### Calculated net spin moments per atom across crystals that contain vanadium

We computed net spin moments per atom with PBEsol in Quantum ESPRESSO for 11 crystals that contain vanadium, and the table gives the results. Unlike the other columns, the mean atomic mass needs no calculation, since the formula fixes it.

```
crystal    structure  mean atomic mass (u)  net moment per atom (μB)
NbVO4        P-42_1m                    35                      0.33
HfTi2VO8         P-1                    38                      0.08
Sr2VFeO6      P4/mmm                    38                      0.31
Ti2VWO8           Pm                    38                      0.17
TiV2WO8           Pm                    38                      0.26
Nb2VWO8           Pm                    46                      0.14
VCr2AlSe6         R3                    66                      0.80
VPb2BiO6      P4/mmm                    77                      0.10
VTe             Cmcm                    89                      0.00
VNiPt         P4/mmm                   102                      0.22
Hf2VRh          Cmmm                   128                      0.34
```

Of all entries, VCr2AlSe6 has the largest net spin moment per atom, at 0.80 μB, and VTe the smallest, at 0.00 μB. In this table, the net spin moment per atom and the mean atomic mass show no clear relation to each other.